The table lists the volume per atom, shear modulus and minimum optical phonon frequency of 13 crystals that contain sodium, calculated with MACE-MPA-0 in MACE 0.3.16. The mean atomic mass was derived from the formula rather than computed.

| crystal | volume per atom (Å³) | shear modulus (GPa) | mean atomic mass (u) | min. optical phonon at Γ (cm⁻¹) |
|---|---|---|---|---|
| Na2CrInO4 (C2/m) | 11.9 | 62.5 | 35 | 146.02 |
| NaCrS2 (R-3m) | 18.2 | 35.2 | 35 | 135.01 |
| NaHfCu3Se4 (P-43m) | 24.2 | 12.5 | 79 | 58.65 |
| Na6SiSe (P-6m2) | 26.6 | 8.3 | 31 | 57.24 |
| NaSn3 (Cu3Au type) | 26.6 | 13.5 | 95 | 46.76 |
| NaMn2InTe4 (I-42m) | 35.7 | 7.9 | 95 | 43.73 |
| NaCdAgSiS4 (I-4) | 24.0 | 13.8 | 50 | 42.81 |
| NaLu2AgO4 (I-4m2) | 13.5 | 52.8 | 68 | 40.68 |
| Na3LiI4 (P-43m) | 42.8 | 2.6 | 73 | 32.13 |
| Na5Ag3O4 (I4/mmm) | 16.9 | 25.5 | 42 | 28.23 |
| NaBi3 (Cu3Au type) | 30.6 | 12.7 | 162 | 21.64 |
| NaBi2 (cubic Laves) | 34.1 | 7.1 | 147 | −27.86 |
| NaLiV2Se4 (P2/m) | 20.4 | 18.6 | 56 | −83.10 |

For shear modulus, the extremes were Na2CrInO4 at 62.5 GPa and Na3LiI4 at 2.6 GPa. A higher shear modulus tended to go with a smaller volume per atom. A counterexample was NaSn3 compared with NaHfCu3Se4. Its shear modulus of 13.5 GPa exceeded the 12.5 GPa of NaHfCu3Se4, but its volume per atom of 26.6 Å³ was larger than the 24.2 Å³ of NaHfCu3Se4.

Any negative value in the table of phonon frequencies represented an imaginary frequency and showed that the structure was unstable in this form.